## Poisson's ratio and birefringence of crystals of space group P3m1

The following Poisson's ratio and birefringence values were obtained from unnamed-code calculations with PBEsol. The set comprised 6 crystals of space group P3m1.

```
crystal,Poisson's ratio,"birefringence, extraordinary less ordinary index"
Al2GaN3,0.2572,0.0418
ScAlN2,0.3293,-0.0014
Al2GaB3N6,0.2655,0.0250
Al2AsP,0.2721,-0.0003
KTiTlF6,0.3424,-0.0384
AlAgS2,0.3215,0.1880
```

As a rule, where the Poisson's ratio was higher, the birefringence was lower. AlAgS2 and Al2GaB3N6 went against this trend. AlAgS2 had the higher Poisson's ratio of the two (0.3215 against 0.2655), yet its birefringence was higher: 0.1880 against 0.0250. The birefringence was highest for AlAgS2 (0.1880) and lowest for KTiTlF6 (-0.0384).